### Calculated volume per atom and density of states near the Fermi level for crystals of space group Pmm2

The 17 crystals of space group Pmm2 in this table are compared by volume per atom and density of states near the Fermi level. The calculations used LDA and were run in VASP 6.6.1. The mean atomic masses are determined by the formulas, not by the calculations.

\begin{tabular}{lrrr}
\hline
crystal & mean atomic mass (u) & volume per atom (Å³) & DOS within 0.2 eV of the Fermi level (states/eV per atom) \\
\hline
VWC2 & 64.70 & 9.561 & 0.704 \\
HfTaNb2N4 & 75.16 & 10.478 & 0.337 \\
TaNbN2 & 75.47 & 10.504 & 0.076 \\
Mn3Pd & 67.81 & 11.113 & 1.257 \\
VWGe2 & 95.01 & 14.498 & 0.683 \\
Ru2AsS & 77.28 & 14.686 & 0.509 \\
HfTiW2Si4 & 88.30 & 15.024 & 0.400 \\
ZrTiTa2Si4 & 76.67 & 15.459 & 0.493 \\
ZrNb3Si4 & 60.29 & 15.738 & 0.495 \\
ZrHfTa2Si4 & 92.99 & 16.329 & 0.442 \\
Cu3Ag3Sb2 & 94.72 & 16.335 & 0.275 \\
ZrTaSiGe & 93.22 & 16.817 & 0.455 \\
Ag5PdSn2 & 110.40 & 17.102 & 0.282 \\
ZrHfSiGe & 92.61 & 17.577 & 0.371 \\
La2ScMo & 104.68 & 22.948 & 1.405 \\
La2Al3Pb & 94.33 & 25.104 & 0.429 \\
Ge3SnPb4 & 145.67 & 32.003 & 0.208 \\
\hline
\end{tabular}

The volume per atom ranges from 9.561 Å³ for VWC2 to 32.003 Å³ for Ge3SnPb4. Crystals with a larger volume per atom tend to have a higher mean atomic mass. The tendency does not hold for ZrHfSiGe and VWGe2. The volume per atom of ZrHfSiGe, 17.577 Å³, is larger than that of VWGe2, 14.498 Å³, but its mean atomic mass, 92.61 u, is lower than the 95.01 u of VWGe2. A further case is given by ZrNb3Si4, whose volume per atom is 15.738 Å³ and thus larger than that of TaNbN2 (10.504 Å³). Its mean atomic mass, however, is lower: 60.29 u for ZrNb3Si4 against 75.47 u for TaNbN2.